# Static permittivity, formation energy, band gap and refractive index for crystals of three elements

The following table gives static permittivity, formation energy, band gap and refractive index for 17 crystals of three elements. These are calculated values, obtained with VASP at the PBEsol level.

```
crystal             static relative permittivity  formation energy (eV/atom)  band gap (eV)  long-wavelength refractive index
Al2B3N5 (Imm2)                              9.33                       -1.17           2.90                               2.2
Mg4AsCl5 (P-62m)                           10.08                       -1.46           2.47                               1.9
HfSO (P2_13)                               15.88                       -2.67           2.73                               2.7
Cs2HgSe2 (Pbam)                             7.55                       -0.87           1.86                               2.1
MgGeO2 (Pm)                                19.10                       -1.80           1.81                               2.2
Mg2SiO4 (I-42d)                             9.40                       -2.87           4.59                               1.7
Be4S3O (P-43m)                              8.49                       -1.36           2.32                               2.3
Mg2SeS (P6_3mc)                             7.05                       -1.31           2.65                               2.1
Cs2PtI4 (P4/mmm)                            5.57                       -1.12           1.42                               1.8
YAl3O6 (R3)                                13.74                       -3.21           4.99                               1.9
ZrHfO4 (Pmmm)                              30.41                       -3.56           3.53                               2.2
CsZnBr3 (P6_3/mmc)                         10.60                       -1.38           3.23                               1.9
LaIO (P4/nmm)                              12.30                       -2.97           3.22                               2.2
TaAlO4 (P2/c)                              19.41                       -3.03           3.62                               2.2
AlGa3H12 (R-3m)                            17.41                        0.15           0.58                               2.4
VInO4 (I4_1/a)                             21.19                       -2.08           1.60                               2.4
ScTaO4 (Cmmm)                             120.29                       -3.24           2.54                               2.3
```

The highest static permittivity belongs to ScTaO4 (120.29) and the lowest to Cs2PtI4 (5.57). Crystals whose static permittivity is higher mostly show a lower formation energy. Compare AlGa3H12 with Mg2SiO4: static permittivity 17.41 against 9.40, formation energy 0.15 eV/atom against -2.87 eV/atom. Here the higher static permittivity comes with a higher formation energy, contrary to the tendency. Although the static permittivity of Al2B3N5 (9.33) is close to that of Mg2SiO4 (9.40), their formation energies differ markedly: -1.17 eV/atom against -2.87 eV/atom.

With PBEsol, calculated band gaps tend to fall below measured values.